Crystals that contain zinc: mean nearest-neighbour distance, elastic constant C13 and elastic constant C11

Here is a table of 7 crystals that contain zinc with their mean nearest-neighbour distance, elastic constant C13 and elastic constant C11, all calculated with PET-OMat-S in UPET.

| crystal | mean nearest-neighbour distance (Å) | C13 (GPa) | C11 (GPa) |
|---|---|---|---|
| Zn8TeSe7 (R3m) | 2.4925 | 29.29 | 96 |
| LaZn3C2 (P6/mmm) | 2.4255 | 56.11 | 175 |
| ZnO (P4_2/mnm) | 1.9712 | 102.68 | 145 |
| Mg4Zn3CdTe8 (R3m) | 2.7339 | 22.25 | 59 |
| Zn2CdSe3 (P6_3mc) | 2.5164 | 31.20 | 77 |
| TaZnN2 (P-6m2) | 2.1913 | 47.68 | 453 |
| ZnAlPS (R3m) | 2.3369 | 38.43 | 135 |

ZnO has the highest elastic constant C13, at 102.68 GPa, while Mg4Zn3CdTe8 has the lowest, at 22.25 GPa. In most cases, a crystal whose mean nearest-neighbour distance is larger has an elastic constant C13 that is lower. The trend does not hold everywhere. LaZn3C2 has a larger mean nearest-neighbour distance than TaZnN2 (2.4255 Å vs. 2.1913 Å), and still its elastic constant C13 (56.11 GPa) is higher than that of TaZnN2 (47.68 GPa).